# Point defects in crystals that contain niobium compared by change in volume per atom and distance to the site's neighbours

For 14 point defects in crystals that contain niobium, the change in volume per atom and distance to the site's neighbours were calculated with r2SCAN+D3(BJ), using the unnamed code. The results are collected in the table that follows.

```
crystal   crystal structure                      defect  change in volume (%)  mean distance to neighbours (Å)
HfTaNbC3               I4mm  Sn-doped, cell of 30 atoms                  1.16                            2.286
HfNb3O6                 R-3  Se-doped, cell of 40 atoms                  2.33                            2.546
NbS2               P6_3/mmc                     6.25% P                  1.14                            2.407
NbMoS4                   Cm                      25% Ta                  0.09                            2.442
NbWSe4                P-6m2   V-doped, cell of 24 atoms                 -0.15                            2.502
NbS3                    P-1  Mo-doped, cell of 32 atoms                 -1.25                            2.507
Nb3Si                 Pm-3n  Al-doped, cell of 32 atoms                  0.62                            2.878
TiNbB2                 Amm2  Ta-doped, cell of 28 atoms                  0.46                            2.411
NbSe2              P6_3/mmc  Cl-doped, cell of 24 atoms                 -0.41                            2.609
NbWMo2S8              P-6m2  In-doped, cell of 48 atoms                  1.82                            2.540
Nb3Ru                P4/mmm  Ti-doped, cell of 32 atoms                 -0.35                            2.775
Nb4N5                  I4/m   C-doped, cell of 36 atoms                  0.40                            2.151
NbAu2                P6/mmm  Zr-doped, cell of 27 atoms                  0.68                            2.989
ScNbO4                 P2/c  Ca-doped, cell of 24 atoms                  3.04                            2.287
```

No consistent connection between distance to the site's neighbours and change in volume per atom can be read from these values.